Change in volume per atom and distance to the site's neighbours of tin-doped crystals

Calculations with PBE, run in VASP 6.6.1, supplied the change in volume per atom and distance to the site's neighbours of the 9 tin-doped crystals collected in the table below.

| crystal | crystal structure | defect | change in volume (%) | mean distance to neighbours (Å) |
|---|---|---|---|---|
| SiO2 | C2/c | Sn-doped, cell of 24 atoms | 6.7 | 1.9389 |
| SiC | Imm2 | Sn-doped, cell of 30 atoms | 6.6 | 2.4377 |
| Al2GaP3 | P3m1 | Sn-doped, cell of 24 atoms | 2.1 | 2.5592 |
| Al2In3As4P | R3m | Sn-doped, cell of 30 atoms | 1.9 | 2.6654 |
| GaNi3 | Cu3Au type | Sn-doped, cell of 32 atoms | 1.7 | 2.6037 |
| AlAs | wurtzite | Sn-doped, cell of 36 atoms | 1.6 | 2.6305 |
| Ti | fcc | Sn-doped, cell of 27 atoms | 1.1 | 2.9619 |
| Ag | fcc | Sn-doped, cell of 27 atoms | 0.9 | 2.9727 |
| Al2GaSb3 | Imm2 | Sn-doped, cell of 30 atoms | 0.1 | 2.6602 |

At one end of the range stands Sn-doped SiO2, whose change in volume per atom of 6.7 % is the largest here. At the other end is Sn-doped Al2GaSb3, with 0.1 %. As a rule, crystals with a larger change in volume per atom here have a smaller distance to the site's neighbours, though the pattern is not without exceptions. The trend does not always hold. Sn-doped Al2In3As4P has a larger change in volume per atom than Sn-doped AlAs (1.9 % against 1.6 %), yet its distance to the site's neighbours is larger: 2.6654 Å compared with 2.6305 Å. The same kind of departure appears for Sn-doped Ti and Sn-doped Al2GaSb3. Here Sn-doped Ti is the crystal with the larger change in volume per atom, at 1.1 % rather than 0.1 %, but its distance to the site's neighbours, 2.9619 Å, is larger than the 2.6602 Å of Sn-doped Al2GaSb3. Sn-doped SiO2 and Sn-doped SiC are almost identical in change in volume per atom, at 6.7 % and 6.6 %, yet their distance to the site's neighbours differs clearly: 1.9389 Å against 2.4377 Å.